### Results for crystals that contain mercury: volume per atom and density

We computed the volume per atom and density of 16 crystals that contain mercury at the MACE-MPA-0+D3(BJ) level in MACE 0.3.16, and the table gathers the values. The mean atomic mass is not produced by the calculations but is fixed by the formula.

| crystal | volume per atom (Å³) | density (g/cm³) | mean atomic mass (u) |
|---|---|---|---|
| HgTe (zinc blende) | 35.4 | 7.7 | 164.1 |
| Hg5Se2S3 (R3m) | 27.5 | 7.6 | 125.7 |
| Cd2Hg6Te6SeS (Pm) | 33.2 | 7.2 | 144.1 |
| Hg2SnSe4 (I-4) | 28.2 | 7.0 | 119.4 |
| Ca2MgHg3O6 (C2/m) | 16.0 | 7.0 | 66.9 |
| HgCdTe2 (Cm) | 35.2 | 6.7 | 142.1 |
| AlIn3Hg2Te8 (C2) | 34.3 | 6.2 | 128.1 |
| ZnHgS2 (Cm) | 22.5 | 6.1 | 82.5 |
| Zn3HgSe4 (Pm) | 24.4 | 6.1 | 89.1 |
| CdHg3I8 (Pmm2) | 40.3 | 5.9 | 144.1 |
| Zn3HgTe2S2 (Cm) | 25.1 | 5.9 | 89.5 |
| CdHgI4 (P-4m2) | 40.1 | 5.7 | 136.8 |
| CdHg3Br8 (Pmm2) | 33.3 | 5.6 | 112.8 |
| Cd7HgTe2S6 (P3m1) | 27.7 | 5.4 | 89.7 |
| TiHgCl2O2 (Pmm2) | 18.8 | 5.2 | 58.6 |
| Mg3HgTe2S2 (Cm) | 28.1 | 4.4 | 74.1 |

Crystals with a higher mean atomic mass tend to have a larger volume per atom as well, though not necessarily without exceptions. The trend does not hold for Zn3HgTe2S2 and Mg3HgTe2S2. Although the mean atomic mass of Zn3HgTe2S2 is higher (89.5 u versus 74.1 u), its volume per atom (25.1 Å³) is smaller than that of Mg3HgTe2S2 (28.1 Å³).